Given: the band gaps of 13 crystals of three elements, as calculated with GLLB-SC in GPAW. A separate method, PBEsol, was used to relax the structures first. The formula alone fixes the mean atomic mass, so it is not a result of the calculations.

| crystal | mean atomic mass (u) | band gap (eV) |
|---|---|---|
| SrZrO3 (R3m) | 45 | 6.60 |
| AlAgSe2 (I-42d) | 73 | 2.49 |
| MgCdSe2 (R-3m) | 74 | 1.70 |
| Sn4TeS7 (R3m) | 69 | 0.80 |
| Cu2GeS3 (Cc) | 49 | 0.91 |
| ScAlO3 (R3m) | 24 | 7.28 |
| Al3GaSb4 (P-4m2) | 80 | 1.48 |
| Zr3Si3N8 (R-3m) | 34 | 2.64 |
| Si3SnO8 (C2/m) | 28 | 5.98 |
| TaO2F (P4_2/mmc) | 58 | 4.42 |
| AgGaS2 (I-42d) | 60 | 2.23 |
| K3NbO8 (I-42m) | 28 | 5.40 |
| Si3GeO8 (P321) | 24 | 7.89 |

Of these, Si3GeO8 has the largest band gap (7.89 eV) and Sn4TeS7 the smallest band gap (0.80 eV). Crystals with a larger band gap mostly have a lower mean atomic mass.

The tendency does not hold for AlAgSe2 against Cu2GeS3. With a band gap of 2.49 eV against 0.91 eV, AlAgSe2 still has a mean atomic mass of 73 u, which is higher than the 49 u of Cu2GeS3. Another exception follows from SrZrO3 and K3NbO8. Although SrZrO3 has a larger band gap (6.60 eV, against 5.40 eV for K3NbO8), its mean atomic mass is higher: 45 u against 28 u. Averaged over the 6 crystals that contain oxygen, the band gap is 6.26 eV, against 1.75 eV for the others.